Using SIESTA and PBEsol, we calculated the minimum direct gap and effective electron mass for 11 crystals that contain scandium, and the table shows the results. Before these calculations, the structures had been relaxed with r2SCAN. Unlike the other properties, the mean atomic mass needs no calculation beyond simple arithmetic, since it comes straight from the formula.

| crystal | minimum direct gap (eV) | mean atomic mass (u) | electron mass (mₑ) |
|---|---|---|---|
| ScIn3C3 (P6_3/mmc) | 0.49 | 60.8 | 0.098 |
| ScInN2 (P3m1) | 1.50 | 46.9 | 0.200 |
| LuScO3 (R3m) | 3.31 | 53.6 | 0.904 |
| La2ScAlO6 (C2/m) | 3.98 | 44.6 | 0.887 |
| Sc2AlIn3N6 (Pm) | 1.74 | 45.4 | 0.395 |
| NaLiSc2Hf4O12 (Pm) | 4.00 | 51.3 | 1.657 |
| Sc3AlB2N6 (Cm) | 2.26 | 22.3 | 1.576 |
| Y2ScGaN4 (Cm) | 1.23 | 43.6 | 0.298 |
| ScAlIn2O6 (P-6m2) | 2.40 | 39.8 | 0.270 |
| ScGaO3 (Pnma) | 4.26 | 32.5 | 0.566 |
| LaScAl2O6 (I-42m) | 3.02 | 33.4 | 1.268 |

A larger minimum direct gap mostly comes with a larger effective electron mass. Compare ScGaO3 with Sc3AlB2N6. ScGaO3 has a larger minimum direct gap, 4.26 eV against 2.26 eV, and still its effective electron mass, at 0.566 mₑ, is smaller than that of Sc3AlB2N6, at 1.576 mₑ. La2ScAlO6 and LaScAl2O6 break the pattern too: La2ScAlO6 has the larger minimum direct gap (3.98 eV against 3.02 eV), yet its effective electron mass is smaller than that of LaScAl2O6 (0.887 mₑ against 1.268 mₑ). These calculations say nothing about whether each crystal can be made in practice. Some of them exist only on paper.